### Volume per atom and density for a set of crystals of space group P3m1

Calculations with MS2 in GPAW gave the volume per atom and density of 8 crystals of space group P3m1, which are listed here.

```
crystal	volume per atom (Å³)	density (g/cm³)
Si5Ge	20.5	2.876
Al2GaP2N	17.0	3.247
GaBP2	15.9	3.712
GaInP2	23.1	4.428
SiGe5	22.3	4.849
Ge5C	19.2	5.413
In2SbAs	31.3	5.661
InCuNF	15.2	5.777
```

- In these data, the density gives no clear indication of the volume per atom.
- The density follows from the mean atomic mass and the volume per atom: mass in u divided by volume in Å³, times 1.6605, gives g/cm³.
- For the 3 crystals that contain indium, the mean density is 5.289 g/cm³. For the remaining crystals it is 4.019 g/cm³.
- InCuNF shows the highest density, 5.777 g/cm³, while Si5Ge shows the lowest density, 2.876 g/cm³.